**Calculated effective electron mass and minimum direct gap of crystals of space group P3m1**

Below are 11 crystals of space group P3m1. Their effective electron mass and minimum direct gap were calculated using optB88-vdW as implemented in SIESTA 5.4.2. The geometries used here come from an earlier relaxation with PBEsol. Note on the columns: the mean atomic mass is taken from the formula, not calculated.

```
crystal	mean atomic mass (u)	electron mass (mₑ)	minimum direct gap (eV)
TiSiC2	25.0	0.92	1.385
YScInN3	48.5	0.47	2.069
Al2GaN3	27.6	0.29	3.137
Ba4AlGa3Si4H4	56.4	0.29	1.054
GaBPN	31.4	0.24	0.608
Y3Ga2InN6	50.4	0.19	0.983
MgZn3Se2S2	55.3	0.16	1.789
Zn3HgSeS3	71.5	0.12	0.998
Al3Ga3As4P2	54.3	0.10	1.098
Ga3As2P	65.0	0.08	0.788
AlInAs2	72.9	0.05	0.544
```

TiSiC2 has the largest effective electron mass in the table (0.92 mₑ), and AlInAs2 the smallest effective electron mass (0.05 mₑ). In most cases a crystal with a higher mean atomic mass has a smaller effective electron mass. The tendency does not hold for Ba4AlGa3Si4H4 against Y3Ga2InN6: the mean atomic mass is higher for Ba4AlGa3Si4H4 (56.4 u against 50.4 u), whereas its effective electron mass is larger (0.29 mₑ against 0.19 mₑ). Averaged over the 3 crystals that contain arsenic, the effective electron mass is 0.08 mₑ. For the others it is 0.34 mₑ.